We calculated the electron affinity, minimum direct gap and ionisation energy of 18 single layers with r2SCAN+rVV10 in the unnamed code, and the table collects the results.

```
crystal     electron affinity (eV)  minimum direct gap (eV)  ionisation energy (eV)
AlGa2N3                        2.5                     3.07                    5.55
CoAuH4O4                       2.6                     1.12                    3.29
WS2                            4.0                     1.97                    5.96
Li3ScGa2S6                     4.4                     2.94                    7.23
MgCl2                          1.6                     7.03                    8.64
HfSe2                          4.9                     1.80                    5.90
Li3Ga2InS6                     4.4                     2.89                    7.25
NiO2                           6.9                     2.08                    8.77
Li3AlGa2S6                     4.1                     3.24                    7.31
HfBrN                          3.9                     2.53                    6.39
Y2GeI2                         4.3                     0.82                    4.74
GaIn5Te6                       3.8                     1.86                    5.64
HfS2                           5.1                     2.40                    6.71
MoSeS                          4.2                     1.65                    5.84
Nb2S5                          5.8                     1.07                    6.86
BAs                            4.1                     0.98                    5.10
BSb                            4.2                     0.44                    4.67
PdN2O6                         5.3                     1.96                    7.27
```

The ionisation energy and the minimum direct gap tend to rise together: a higher ionisation energy usually means a larger minimum direct gap. Nb2S5 and AlGa2N3 go against this tendency: Nb2S5 has the higher ionisation energy (6.86 eV against 5.55 eV), yet its minimum direct gap, 1.07 eV, is smaller than that of AlGa2N3, 3.07 eV. Of all entries, NiO2 has the highest ionisation energy (8.77 eV) and CoAuH4O4 has the lowest (3.29 eV). The ionisation energy hardly separates MgCl2 from NiO2 (8.64 eV and 8.77 eV), while the minimum direct gap does: 7.03 eV for MgCl2, 2.08 eV for NiO2.